The table lists the maximum atomic spin moment and distance to the site's neighbours of 7 point defects in crystals that contain fluorine, calculated with PBEsol in SIESTA.

\begin{tabular}{lrrrr}
\hline
crystal & crystal structure & defect & max. spin moment of an atom (μB) & mean distance to neighbours (Å) \\
\hline
Mg3ZnF8 & Pmmm & Ag-doped, cell of 36 atoms & 0.6 & 2.19 \\
LiInTl2F6 & Fm-3m & Sn-doped, cell of 40 atoms & 0.3 & 2.17 \\
PbF2 & R-3m & 25\% Bi, −3\% biaxial strain in the (111) plane & 0.6 & 2.55 \\
MgF2 & rutile & 6.25\% O, −2.4\% biaxial strain in the (001) plane & 0.9 & 2.02 \\
CaF2 & I4/mmm & 12.5\% O, −2\% biaxial strain in the (001) plane & 0.8 & 2.36 \\
Li4NF & I4\_1/a & C-doped, cell of 48 atoms & 0.6 & 2.16 \\
MgHgF4 & Cmmm & S-doped, −0.8\% biaxial strain in the (100) plane, cell of 24 atoms & 0.7 & 2.41 \\
\hline
\end{tabular}

The maximum atomic spin moment and the distance to the site's neighbours show no clear relation in this table. PbF2 with 25% Bi has the largest distance to the site's neighbours in the table, at 2.55 Å, and MgF2 with 6.25% O the smallest, at 2.02 Å.